The table below lists the density, volume per atom and band gap of 15 crystals of two elements, calculated with RPBE in GPAW.

```json
[
  {"crystal": "AlP", "structure": "rock salt", "density (g/cm³)": 2.90, "volume per atom (Å³)": 16.617, "band gap (eV)": 0.00},
  {"crystal": "ZrO2", "structure": "P4_2/nmc", "density (g/cm³)": 5.79, "volume per atom (Å³)": 11.770, "band gap (eV)": 4.08},
  {"crystal": "YF3", "structure": "ReO3 type", "density (g/cm³)": 2.84, "volume per atom (Å³)": 21.360, "band gap (eV)": 7.24},
  {"crystal": "GaFe3", "structure": "Fm-3m", "density (g/cm³)": 7.86, "volume per atom (Å³)": 12.524, "band gap (eV)": 0.00},
  {"crystal": "HfRh3", "structure": "Cu3Au type", "density (g/cm³)": 12.85, "volume per atom (Å³)": 15.741, "band gap (eV)": 0.00},
  {"crystal": "TaC", "structure": "rock salt", "density (g/cm³)": 14.09, "volume per atom (Å³)": 11.367, "band gap (eV)": 0.00},
  {"crystal": "PtPb", "structure": "NiAs type", "density (g/cm³)": 14.16, "volume per atom (Å³)": 23.584, "band gap (eV)": 0.00},
  {"crystal": "SiO2", "structure": "P3_221", "density (g/cm³)": 2.38, "volume per atom (Å³)": 13.998, "band gap (eV)": 5.64},
  {"crystal": "AgRe", "structure": "CsCl type", "density (g/cm³)": 15.18, "volume per atom (Å³)": 16.090, "band gap (eV)": 0.00},
  {"crystal": "Si3Ge", "structure": "P-4m2", "density (g/cm³)": 3.00, "volume per atom (Å³)": 21.684, "band gap (eV)": 0.48},
  {"crystal": "GaNi", "structure": "CsCl type", "density (g/cm³)": 8.35, "volume per atom (Å³)": 12.771, "band gap (eV)": 0.00},
  {"crystal": "ZnS", "structure": "zinc blende", "density (g/cm³)": 3.87, "volume per atom (Å³)": 20.896, "band gap (eV)": 2.02},
  {"crystal": "TiO2", "structure": "P4_2/nmc", "density (g/cm³)": 4.10, "volume per atom (Å³)": 10.784, "band gap (eV)": 2.68},
  {"crystal": "CaC2", "structure": "I4/mmm", "density (g/cm³)": 2.10, "volume per atom (Å³)": 16.905, "band gap (eV)": 1.62},
  {"crystal": "Si7Sn", "structure": "Amm2", "density (g/cm³)": 2.89, "volume per atom (Å³)": 22.619, "band gap (eV)": 0.31}
]
```

As a rule, though with exceptions, a crystal whose density is higher has a smaller band gap. Among the crystals that break the pattern are ZrO2 and Si7Sn, where a higher density for ZrO2 (5.79 g/cm³ against 2.89 g/cm³) goes with a larger band gap (4.08 eV against 0.31 eV). TiO2 and AlP likewise run against the tendency, since TiO2 combines the higher density of the two, 4.10 g/cm³ versus 2.90 g/cm³, with a band gap of 2.68 eV that is larger than the 0.00 eV found for AlP. A mean band gap of 4.13 eV is found for the 3 crystals that contain oxygen, compared with 0.97 eV for all other entries. Although YF3 and Si7Sn are almost equal in density (2.84 g/cm³ and 2.89 g/cm³), they differ markedly in band gap (7.24 eV and 0.31 eV).

The band gaps obtained with RPBE are generally lower than those found by measurement. Volumes from RPBE tend to be a little larger than measured ones, which makes the densities slightly too low.